# Computed Fermi velocity and maximum atomic spin moment for crystals of space group Pmm2

The table lists the Fermi velocity and maximum atomic spin moment of 12 crystals of space group Pmm2, calculated with PBE in FLEUR. Prior relaxation of the structures used PBEsol.

| crystal | mean Fermi velocity (×10⁵ m/s) | max. spin moment of an atom (μB) |
|---|---|---|
| Ni3Ir | 1.830 | 0.7 |
| CoCuAg2 | 2.739 | 1.7 |
| Co2NiCu | 2.693 | 1.7 |
| Co3Ir | 2.688 | 1.8 |
| Co2NiAg | 2.456 | 1.8 |
| CoAg3 | 2.645 | 1.8 |
| Co2AgIr | 2.575 | 1.8 |
| CoNi2Pd | 2.173 | 1.9 |
| FeCo3 | 2.237 | 2.4 |
| FeCoNiPt | 2.825 | 2.8 |
| MnCoNiPd | 2.872 | 3.3 |
| MnNi2Pt | 2.429 | 3.4 |

At the extremes of maximum atomic spin moment lie MnNi2Pt, with 3.4 μB, and Ni3Ir, with 0.7 μB. No consistent trend connects the Fermi velocity with the maximum atomic spin moment here. A mean maximum atomic spin moment of 1.4 μB is found for the 3 crystals that contain iridium, against 2.3 μB for all others. Co2NiAg and MnNi2Pt have nearly the same Fermi velocity (2.456 ×10⁵ m/s and 2.429 ×10⁵ m/s) but clearly different maximum atomic spin moments (1.8 μB and 3.4 μB).